The table below lists the mean nearest-neighbour distance and formation energy of 9 crystals of space group P-3m1, all calculated with rev-vdW-DF2 in VASP 6.6.1.

| crystal | mean nearest-neighbour distance (Å) | formation energy (eV/atom) |
|---|---|---|
| Si3H | 1.931 | 0.0449 |
| V2Ge2O5 | 2.060 | -1.7277 |
| TiReS4 | 2.412 | -0.8674 |
| Ge5Se6S4 | 2.519 | -0.1942 |
| TiWTeSe3 | 2.593 | -0.6480 |
| Ti3Te2Se4 | 2.600 | -1.0083 |
| Zr2Se3S | 2.643 | -1.4516 |
| InGe2BiTe5 | 2.951 | -0.1643 |
| Cd3Te2Se | 2.953 | -0.3337 |

The largest mean nearest-neighbour distance in the table belongs to Cd3Te2Se (2.953 Å), the smallest mean nearest-neighbour distance to Si3H (1.931 Å). In this table the mean nearest-neighbour distance and the formation energy do not seem to be related in any clear way.